Here we collect calculated work function and density of states near the Fermi level for 16 films with (010) faces. The calculations used LDA and were run in CP2K. Structural relaxation was done beforehand with r2SCAN.

| crystal | crystal structure | film | work function (eV) | DOS within 0.2 eV of the Fermi level (states/eV per atom) |
|---|---|---|---|---|
| ScTi2N3(010) | Immm | 8.6 Å | 3.04 | 0.34 |
| Ag3O4(010) | P2_1/c | 13.8 Å | 6.48 | 0.56 |
| NiSb2(010) | Pnnm | 15.7 Å | 4.64 | 0.49 |
| Ti2Ni2SiGe(010) | P2_1/m | 7.3 Å | 4.50 | 1.04 |
| CoNiGe2(010) | Pmc2_1 | 17.6 Å | 4.49 | 0.38 |
| Ni3Ag2Sn2(010) | Cm | 6.0 Å | 4.73 | 0.74 |
| SiSn2Pb(010) | P2_1/m | 4.4 Å | 4.38 | 0.44 |
| CrB4(010) | Pnnm | 5.4 Å | 6.11 | 0.37 |
| Ti2CN(010) | Cmmm | 17.0 Å | 3.94 | 0.29 |
| ZrNi(010) | Cmcm | 9.9 Å | 3.87 | 0.91 |
| TiAl2(010) | Pmmn | 5.6 Å | 4.01 | 0.97 |
| YAl3Ni(010) | Pnma | 8.0 Å | 4.19 | 0.59 |
| Al2GaInTe3Se(010) | Immm | 5.8 Å | 4.42 | 0.40 |
| Ti2Mo2CN(010) | Imm2 | 6.3 Å | 4.23 | 0.96 |
| Cd5HgO6(010) | C2/m | 15.0 Å | 5.25 | 0.18 |
| ZnAsS(010) | Pnma | 5.5 Å | 4.91 | 0.36 |

Knowing the work function of a crystal in this table tells you little about its density of states near the Fermi level. The work function ranges from 3.04 eV for ScTi2N3(010) to 6.48 eV for Ag3O4(010).